The table below lists the band gap, effective hole mass and effective electron mass I have calculated so far for 14 crystals of three elements, using PBEsol+SOC in GPAW. Before these calculations, the structures had been relaxed with r2SCAN.

```
crystal                    band gap (eV)  hole mass (mₑ)  electron mass (mₑ)
GaInN2 (P3m1)                        0.3             0.1                0.05
GaBAs2 (P-4m2)                       0.3             0.1                0.25
AlAuS2 (I-42d)                       0.6             0.5                0.15
Ga4As3P (Amm2)                       0.6             0.1                0.05
HfSi2C3 (P6_3mc)                     0.9             0.5                0.85
Ga2AsP (R3m)                         0.9             0.1                0.08
SrCa2Te3 (P-3m1)                     1.2             0.3                0.35
Rb2TeBr6 (Fm-3m)                     1.8             1.8                0.42
Cs2TeBr6 (Fm-3m)                     1.9             1.9                0.47
SrCa2S3 (P-3m1)                      2.3             0.5                0.42
CsCaH3 (cubic perovskite)            2.9             0.8                0.45
GaAlN2 (P3m1)                        2.9             0.7                0.23
LiAlS2 (I-42d)                       3.4             0.7                0.43
NaAlS2 (I-42d)                       3.5             0.7                0.28
```

I see a general tendency for a larger band gap to go with a larger effective hole mass. The trend fails for LiAlS2 and Cs2TeBr6. LiAlS2 leads in band gap, 3.4 eV to 1.9 eV, and yet its effective hole mass of 0.7 mₑ is smaller than the 1.9 mₑ of Cs2TeBr6.